### Calculated bulk modulus, mean nearest-neighbour distance, transverse speed of sound and elastic constant C33 for crystals of space group R3m that contain lead

Calculations with PET-OMat-S in UPET 0.3.1 provide the bulk modulus, mean nearest-neighbour distance, transverse speed of sound and elastic constant C33 of 11 crystals of space group R3m that contain lead, which are given in the table below.

```
crystal,bulk modulus (GPa),mean nearest-neighbour distance (Å),transverse speed of sound (km/s),C33 (GPa)
GdYPt2Pb2,79.5,2.9205,1.131,93.8
CdPb4Te4S,38.9,3.1365,0.842,52.6
MgPbTeSe,44.4,2.9508,1.880,71.4
GePbTeS,30.0,2.8469,1.584,31.5
SiGePbC,70.7,2.1292,2.382,148.3
Si4Ge5Pb,59.6,2.4551,2.627,99.6
Ge3Sn2Pb2C,44.9,2.5458,1.811,87.0
Si9Pb,73.3,2.3892,3.596,147.2
CdPb4Te4Se,36.9,3.1625,1.115,40.4
Si6SnPb,64.9,2.4636,2.943,122.2
Si3Ge3PbC,73.2,2.1995,2.367,117.8
```

The mean nearest-neighbour distance ranges from 2.1292 Å for SiGePbC to 3.1625 Å for CdPb4Te4Se. A tendency can be seen in the table: a higher elastic constant C33 mostly comes with a smaller mean nearest-neighbour distance. Not every pair follows this pattern. For CdPb4Te4S the elastic constant C33 is 52.6 GPa and for GePbTeS it is 31.5 GPa, so CdPb4Te4S has the higher elastic constant C33, yet the mean nearest-neighbour distance of CdPb4Te4S, 3.1365 Å, is larger than the 2.8469 Å of GePbTeS.